This table gives gap between filled and empty levels, change in volume per atom and distance to the site's neighbours for 8 zinc-doped crystals that contain sulfur. None of these values are measured. They come from r2SCAN calculations carried out in VASP.

| crystal | crystal structure | defect | gap between filled and empty levels (eV) | change in volume (%) | mean distance to neighbours (Å) |
|---|---|---|---|---|---|
| ZrSiS | P4/nmm | Zn-doped, cell of 24 atoms | 0.0 | 0.103 | 2.674 |
| Cd6SeS5 | Cm | Zn-doped, cell of 36 atoms | 1.5 | -1.369 | 2.408 |
| Cu2HgGeS4 | I-42m | Zn-doped, cell of 32 atoms | 0.5 | -1.758 | 2.394 |
| Cd3HgS4 | P-43m | Zn-doped, cell of 32 atoms | 1.2 | -1.827 | 2.360 |
| CdHgS2 | R3m | Zn-doped, cell of 28 atoms | 0.7 | -2.088 | 2.354 |
| Al2CdS4 | I-4 | Zn-doped, cell of 35 atoms | 0.0 | 0.379 | 2.324 |
| Ni3Pb2S2 | R-3m | Zn-doped, cell of 28 atoms | 0.0 | 1.907 | 2.241 |
| CuCSN | P6_3mc | Zn-doped, cell of 32 atoms | 0.0 | 1.085 | 1.989 |

Averaged over the 4 crystals that contain cadmium, the gap between filled and empty levels is 0.8 eV. For the remaining crystals the mean is 0.1 eV. Crystals with a larger gap between filled and empty levels mostly have a smaller change in volume per atom, though this is a tendency and not a strict rule. The trend does not hold for Zn-doped Cd6SeS5 and Zn-doped CdHgS2. The gap between filled and empty levels is 1.5 eV for Zn-doped Cd6SeS5 and 0.7 eV for Zn-doped CdHgS2, while the change in volume per atom is -1.369 % and -2.088 % respectively, so the change in volume per atom of Zn-doped Cd6SeS5 is larger.